### Formation energy and density across crystals of space group Imm2 that contain silicon

For 12 crystals of space group Imm2 that contain silicon I calculated the formation energy and density with PBEsol, using SIESTA. The results are in the table below.

```
crystal       formation energy (eV/atom)  density (g/cm³)
Si3Ge4Sn2C                         0.290             4.79
Si8GeC                             0.180             2.82
Si9Sn5                             0.133             4.02
Si3GeSn2                           0.119             4.34
Si4Ge3Sn3                          0.104             4.51
BaZn2Si2                          −0.291             5.41
Hf2CoPd2Si4                       −0.375             8.30
Co3PdRuSi10                       −0.435             5.38
Co3PtRuSi10                       −0.472             6.08
Co3NiRuSi10                       −0.477             5.20
HfSiGeSnO8                        −2.295             6.83
Mg2Zn2SiGeO8                      −2.314             4.86
```

Of all entries, Si3Ge4Sn2C has the highest formation energy, at 0.290 eV/atom, and Mg2Zn2SiGeO8 has the lowest, at −2.314 eV/atom. Sorting by formation energy puts the crystals roughly, but not exactly, in order of falling density. One exception is Hf2CoPd2Si4: its formation energy is higher than that of Mg2Zn2SiGeO8 (−0.375 eV/atom against −2.314 eV/atom), yet its density is higher (8.30 g/cm³ against 4.86 g/cm³). These calculations say nothing about whether every crystal listed here can actually be made, and some are known only on paper.